Computed density, shear modulus and bulk modulus for crystals of four elements

The table below lists the density, shear modulus and bulk modulus of 14 crystals of four elements, as calculated with PBE in the unnamed code.

| crystal | density (g/cm³) | shear modulus (GPa) | bulk modulus (GPa) |
|---|---|---|---|
| TaNbCN (Pmm2) | 11.1 | 183.89 | 300.40 |
| SiGe4SnN8 (R3m) | 6.2 | 152.75 | 210.71 |
| Al3GaIn4O12 (R3) | 6.2 | 86.42 | 165.89 |
| TiSnPb2O6 (P4/mmm) | 8.5 | 83.39 | 159.33 |
| MgZnGe2O6 (R3) | 5.4 | 72.97 | 158.47 |
| Li2TaSbO6 (R3) | 6.4 | 100.85 | 135.66 |
| ZnInTlO4 (R3m) | 7.5 | 34.69 | 122.16 |
| Mg2Zn3CdO6 (C2) | 4.9 | 37.55 | 116.35 |
| LiTi4CuS8 (F-43m) | 3.4 | 29.03 | 78.55 |
| Al2Ga2Sb3As (Pm) | 4.6 | 30.93 | 50.47 |
| Al2GaTlSb4 (P-4m2) | 5.3 | 23.55 | 42.06 |
| LaZnSbS (P4/nmm) | 5.8 | 12.03 | 37.39 |
| Na3SbSe2S2 (Fmm2) | 3.3 | 8.03 | 17.20 |
| RbNaH2O2 (Pm) | 2.3 | 5.71 | 12.60 |

A higher bulk modulus is, for the most part, accompanied by a higher density. Mg2Zn3CdO6 and LaZnSbS form an exception: the higher bulk modulus belongs to Mg2Zn3CdO6 (116.35 GPa, compared with 37.39 GPa), whereas its density (4.9 g/cm³) is lower than that of LaZnSbS (5.8 g/cm³). A further exception is found for SiGe4SnN8 and ZnInTlO4. The bulk modulus of SiGe4SnN8 is higher (210.71 GPa against 122.16 GPa), yet its density is lower than that of ZnInTlO4 (6.2 g/cm³ against 7.5 g/cm³). For the 3 entries that contain sulfur, the mean density amounts to 4.2 g/cm³, as against 6.2 g/cm³ for the remainder.